## Band gaps in crystals of space group R3 that contain oxygen

Calculated with PW91 in GPAW: band gaps of 9 crystals of space group R3 that contain oxygen. All crystals were relaxed with PBE first. Mean atomic mass is a property of the formula, not a result of these runs.

\begin{tabular}{lrr}
\hline
crystal & mean atomic mass (u) & band gap (eV) \\
\hline
Li2TaPO6 & 32 & 3.558 \\
LuAlGa2O6 & 44 & 3.427 \\
Li2TaSbO6 & 41 & 2.974 \\
Li2TaAsO6 & 37 & 2.674 \\
KLiNb2O6 & 33 & 2.643 \\
Li2TaVO6 & 34 & 2.465 \\
GaIn3O6 & 51 & 1.141 \\
AlFeBi2O6 & 60 & 0.890 \\
Fe2RuBiO6 & 52 & 0.000 \\
\hline
\end{tabular}

As a rule, where the band gap is larger, the mean atomic mass is lower. The tendency does not always hold. For LuAlGa2O6, the band gap is larger than for KLiNb2O6 (3.427 eV against 2.643 eV), and still its mean atomic mass is higher (44 u against 33 u). The same break shows for Li2TaSbO6 against Li2TaVO6. With the larger band gap, 2.974 eV against 2.465 eV, Li2TaSbO6 still has a mean atomic mass that is higher, 41 u against 34 u. 3.558 eV for Li2TaPO6 is the largest band gap listed. The smallest is 0.000 eV, for Fe2RuBiO6.

Whether every one of these crystals can be made is not shown by such calculations. Some are known only on paper.